## Minimum direct gap and mean nearest-neighbour distance for single layers

We start from a table of 20 single layers. For each one it gives the minimum direct gap and mean nearest-neighbour distance, as calculated with LDA in SIESTA.

```
crystal,minimum direct gap (eV),mean nearest-neighbour distance (Å)
SnSb2Te4,0.82,3.034
Tl2Se,1.48,2.975
SnBr2,2.62,2.960
Sb2TeSe2,1.00,2.906
ScSbTe3,1.08,2.904
ScInTe3,1.12,2.850
CdPbTe2,0.95,2.839
ScSb3Te3Se3,1.25,2.794
InBiSe3,1.56,2.781
Bi2S3,1.42,2.774
SnBiSbS4,0.87,2.762
SnPbSe2,1.44,2.758
InSe,1.82,2.636
GaInTeSe,1.19,2.597
LiBiCl4,3.05,2.584
Ga3In3Te2Se4,1.75,2.541
GaGeTe,1.07,2.496
Zr2BrN2Cl,2.02,2.338
MnReS4,1.05,2.265
Ti2BrN2Cl,1.39,2.203
```

The largest mean nearest-neighbour distance in the table is that of SnSb2Te4, at 3.034 Å. At the other end stands Ti2BrN2Cl, with 2.203 Å. If we sort the crystals by minimum direct gap, the mean nearest-neighbour distance goes up and down without a clear pattern.